Formation energy and mean nearest-neighbour distance of crystals of space group Pa-3

Calculations with MACE-MPA-0 in MACE gave the formation energy and mean nearest-neighbour distance listed here for 20 crystals of space group Pa-3. The column of mean atomic mass is derived from the formula alone and involves no calculation.

| crystal | formation energy (eV/atom) | mean nearest-neighbour distance (Å) | mean atomic mass (u) |
|---|---|---|---|
| AlHO2 | -2.2929 | 1.384 | 15.00 |
| SnO2 | -1.7240 | 2.106 | 50.24 |
| GeO2 | -1.5631 | 1.949 | 34.88 |
| PbO2 | -0.9546 | 2.230 | 79.73 |
| PtP2 | -0.6978 | 2.269 | 85.68 |
| MnS2 | -0.5048 | 2.256 | 39.69 |
| PtSb2 | -0.4712 | 2.716 | 146.20 |
| RuSe2 | -0.4298 | 2.502 | 86.34 |
| OsS2 | -0.3755 | 2.306 | 84.78 |
| PdAs2 | -0.3240 | 2.480 | 85.42 |
| IrSe2 | -0.3191 | 2.511 | 116.72 |
| PdS2 | -0.2045 | 2.193 | 56.85 |
| InAs | -0.1408 | 2.664 | 94.87 |
| SiP2 | -0.1302 | 2.245 | 30.01 |
| AuSb2 | -0.0811 | 2.814 | 146.83 |
| MoP2 | 0.0737 | 2.309 | 52.63 |
| ReTe2 | 0.1797 | 2.705 | 147.14 |
| AgAs2 | 0.1928 | 2.500 | 85.90 |
| WP2 | 0.1930 | 2.315 | 81.93 |
| P2C | 1.3610 | 2.189 | 24.65 |

Across the table, the mean nearest-neighbour distance tends to be larger in crystals whose mean atomic mass is higher. The tendency does not hold for SnO2 and SiP2. Although the mean atomic mass of SnO2, 50.24 u, is higher than that of SiP2, 30.01 u, its mean nearest-neighbour distance of 2.106 Å is smaller than the 2.245 Å of SiP2.